Scope: 11 point defects in crystals that contain hafnium. Quantities: distance to the site's neighbours, density of states near the Fermi level and change in volume per atom. All were calculated with r2SCAN in VASP.

```
crystal    crystal structure                                                defect  mean distance to neighbours (Å)  DOS within 0.4 eV of the Fermi level (states/eV per atom)  change in volume (%)
HfWN                    P31m                                               16.7% C                           2.1748                                                       0.28                   0.5
Hf3Al4C6                R-3m                                                25% Sn                           2.1903                                                       0.07                   4.6
ZrHf3C4                 Pmmm                             V-doped, cell of 32 atoms                           2.2424                                                       0.16                  -2.0
Hf4C3N                 Pm-3m                            Ti-doped, cell of 32 atoms                           2.2603                                                       0.18                  -1.1
HfMoN2                 P-6m2                                              11.1% Zr                           2.3333                                                       0.26                   0.3
HfTiB4                P6/mmm                            Ag-doped, cell of 24 atoms                           2.4752                                                       0.15                   2.7
Hf4Co7Ge6              Im-3m                                              7.14% Ni                           2.4958                                                       0.51                   0.4
Hf2S                P6_3/mmc                            Mo-doped, cell of 24 atoms                           2.4964                                                       0.52                  -1.6
HfTiW4                 F-43m                                                25% Nb                           2.6860                                                       0.60                   1.9
HfTiSi3Ge                 Cm                            Mo-doped, cell of 24 atoms                           2.6938                                                       0.35                  -0.3
Hf                      Cmcm  12.5% Zr, +0.75% biaxial strain in the (10-10) plane                           3.1596                                                       0.78                   0.4
```

Sorting by distance to the site's neighbours roughly sorts by density of states near the Fermi level too. A larger distance to the site's neighbours mostly means a higher density of states near the Fermi level. An exception: Ag-doped HfTiB4 has a larger distance to the site's neighbours than HfWN with 16.7% C (2.4752 Å, 2.1748 Å), but a lower density of states near the Fermi level (0.15 states/eV per atom, 0.28 states/eV per atom). The distance to the site's neighbours ranges from 2.1748 Å for HfWN with 16.7% C to 3.1596 Å for Hf with 12.5% Zr.